### Defect formation energy and maximum shift of a host atom of point defects in crystals that contain molybdenum

Listed here are 14 point defects in crystals that contain molybdenum together with their defect formation energy and maximum shift of a host atom, each obtained from a rev-vdW-DF2 calculation in VASP.

```
crystal	crystal structure	defect	defect formation energy (eV)	max. shift of a host atom (Å)
W3MoS8	Pmm2	W vacancy (site 3 of 3), cell of 23 atoms	6.2	0.1
TaReMo2S8	Pmm2	Re interstitial, cell of 25 atoms	4.5	0.2
Mo4Te7Se	P3m1	Mo-on-Te antisite (site 5 of 7), cell of 36 atoms	3.9	0.2
WMo3Te8	Pmm2	Mo vacancy (site 3 of 3), cell of 23 atoms	3.0	0.2
W2Mo2Te7Se	P3m1	W vacancy (next to 3 Se and 3 Te), cell of 35 atoms	3.0	0.2
MoTe2	P6_3/mmc	Te-on-Mo antisite, −2% biaxial strain in the (0001) plane, cell of 24 atoms	2.7	0.6
WMoTe3S	P3m1	Te vacancy (site 1 of 3), +2.4% biaxial strain in the (0001) plane, cell of 23 atoms	2.7	0.3
MoTeS	P3m1	Mo vacancy (site 4 of 4), cell of 35 atoms	2.6	0.1
MoSnS4	P-6m2	S-on-Sn antisite, +2.4% biaxial strain in the (0001) plane, cell of 24 atoms	2.4	0.1
MoS2	P6_3/mmc	H interstitial, cell of 25 atoms	1.6	0.1
NbMoSe4	P-6m2	Mo-on-Nb antisite, cell of 24 atoms	0.5	0.1
WMoO6	Amm2	H interstitial, cell of 33 atoms	0.4	0.6
WMoTe4	P-6m2	F interstitial, cell of 25 atoms	-1.1	0.2
Mo4Te5S3	P3m1	O interstitial, cell of 37 atoms	-1.2	1.7
```

The defect formation energy and the maximum shift of a host atom show no clear relation in this table. Of the crystals in the table, the W vacancy in W3MoS8 has the highest defect formation energy, at 6.2 eV, and the O interstitial in Mo4Te5S3 has the lowest, at -1.2 eV. All defects are treated as neutral, with energies given for atoms exchanged with the pure elements.